Below are 14 point defects in crystals that contain silicon. Their outward shift of the neighbours and density of states near the Fermi level come from calculations with r2SCAN, run in the unnamed code.

| crystal | crystal structure | defect | mean outward shift of neighbours (Å) | DOS within 0.4 eV of the Fermi level (states/eV per atom) |
|---|---|---|---|---|
| Si3GeSn2C4 | P3m1 | Si vacancy (next to 4 C), cell of 39 atoms | 0.271 | 0.1 |
| SrAg2Si2 | I4/mmm | Si vacancy, cell of 24 atoms | 0.132 | 0.3 |
| VWSi2Ge2 | Amm2 | Ge-on-V antisite, cell of 36 atoms | 0.117 | 0.3 |
| Ba5Si3 | P4/ncc | Si vacancy (next to 9 Ba), cell of 31 atoms | 0.116 | 0.6 |
| ZrTi3Si8 | Amm2 | Zr-on-Ti antisite (site 1 of 2), cell of 36 atoms | 0.054 | 0.3 |
| MoSiC2 | P3m1 | Mo vacancy (site 2 of 2), cell of 31 atoms | 0.027 | 0.4 |
| TiTaSi4 | F222 | Si-on-Ta antisite, cell of 48 atoms | 0.007 | 0.3 |
| Ir4SiGe3 | R3 | Ir-on-Ge antisite, cell of 32 atoms | −0.025 | 0.4 |
| Ti2MoSi6 | C222 | Mo vacancy, cell of 35 atoms | −0.042 | 0.3 |
| HfTi7Si8 | Pm | Ti vacancy (site 6 of 7), cell of 31 atoms | −0.059 | 0.4 |
| Ti4Si3Ge | P2/m | Ti vacancy (site 1 of 2), cell of 31 atoms | −0.070 | 0.6 |
| NiPt3Si4 | Pm | Pt vacancy (site 3 of 3), cell of 31 atoms | −0.095 | 0.3 |
| Si5C3 | P3m1 | C vacancy (site 2 of 3), cell of 31 atoms | −0.275 | 0.1 |
| Si7Ge4C | Cm | Si vacancy (site 1 of 7), cell of 35 atoms | −0.390 | 0.2 |

The outward shift of the neighbours does not follow the density of states near the Fermi level in any obvious way. Neither one rises or falls with the other across the table. The outward shift of the neighbours is largest for the Si vacancy in Si3GeSn2C4 (0.271 Å) and smallest for the Si vacancy in Si7Ge4C (−0.390 Å).